The table below lists the mean nearest-neighbour distance and minimum optical phonon frequency of 11 crystals of space group P4/mmm, all calculated with LDA in SIESTA.

```
crystal    mean nearest-neighbour distance (Å)  min. optical phonon at Γ (cm⁻¹)
TiAl                                     2.769                              274
Fe2CoPd                                  2.533                              136
Al2CoMo                                  2.483                              135
NiRuSi4                                  2.343                              132
Al4CoIr                                  2.452                              129
InAuPd2                                  2.796                              109
Ta2CuW                                   2.698                              105
Al4CoPt                                  2.457                              105
InAu2Pd                                  2.866                               82
TiNiSi2                                  2.548                               62
Ba2TiPbO6                                2.162                             -280
```

Knowing the mean nearest-neighbour distance of a crystal here tells us little about its minimum optical phonon frequency.

A frequency printed with a minus sign in this table is not a real negative frequency. It marks an imaginary one, and that is the sign that the structure is unstable in this form.